### Bromine-doped crystals that contain sulfur: change in volume per atom, maximum gap near the Fermi level and distance to the site's neighbours

Here is what I got for 8 bromine-doped crystals that contain sulfur. The table lists their change in volume per atom, maximum gap near the Fermi level and distance to the site's neighbours, all calculated with PBE in VASP.

```
crystal	crystal structure	defect	change in volume (%)	max. gap near the Fermi level (eV)	mean distance to neighbours (Å)
Be4Se3S	P-43m	Br-doped, cell of 32 atoms	1.874	2.58	2.487
MgCd3S4	P-43m	Br-doped, cell of 32 atoms	2.777	1.49	2.875
CdS	zinc blende	Br-doped, cell of 32 atoms	2.673	0.98	2.909
Mg2SeS	P-4m2	Br-doped, cell of 32 atoms	1.793	2.52	2.805
FeS2	Pnnm	Br-doped, +2% biaxial strain in the (001) plane, cell of 24 atoms	1.196	0.35	2.434
Zn3CdS4	P3m1	Br-doped, cell of 32 atoms	2.560	1.46	2.767
Cd6Te2SeS3	P31m	Br-doped, cell of 36 atoms	2.674	0.30	3.007
Be2Cd3S5	R3m	Br-doped, cell of 30 atoms	2.087	1.28	2.829
```

As a rough trend, the entries with a larger distance to the site's neighbours also have a larger change in volume per atom. It doesn't hold for every pair. For Br-doped CdS I get a distance to the site's neighbours of 2.909 Å and a change in volume per atom of 2.673 %, for Br-doped MgCd3S4 a distance to the site's neighbours of 2.875 Å and a change in volume per atom of 2.777 %, so Br-doped CdS has the larger distance to the site's neighbours but its change in volume per atom is smaller.

Of all the entries, Br-doped MgCd3S4 comes out with the largest change in volume per atom (2.777 %), while the smallest change in volume per atom belongs to Br-doped FeS2 (1.196 %). Averaged over the 5 crystals that contain cadmium, the change in volume per atom is 2.554 %. For the rest it is 1.621 %.